The table below lists the band gaps of 7 crystals that contain chlorine, as calculated with LDA in FLEUR MaX-R8.1. The geometries were taken from an earlier relaxation with PBEsol. The values of mean atomic mass were taken from the formulas and are not outputs of the calculations.

```
crystal     structure  band gap (eV)  mean atomic mass (u)
Li4Cl3F         Pm-3m           5.56                 19.14
Li3BrCl2       I4/mmm           5.45                 28.60
Na4Cl3F         Pm-3m           4.78                 27.16
K4Cl3F          Pm-3m           4.73                 35.22
YCl3           P6_3/m           3.88                 48.81
GdCl3          P6_3/m           2.00                 65.90
Ca2ZnCl2O2     I4/mmm           1.88                 35.49
```

The largest band gap in the table belongs to Li4Cl3F (5.56 eV). The smallest belongs to Ca2ZnCl2O2 (1.88 eV). As a rule, though not without exceptions, the crystals with the larger band gap are those with the lower mean atomic mass. One exception is Li3BrCl2, compared with Na4Cl3F. Although the band gap of Li3BrCl2 is larger (5.45 eV against 4.78 eV), its mean atomic mass (28.60 u) is higher than that of Na4Cl3F (27.16 u).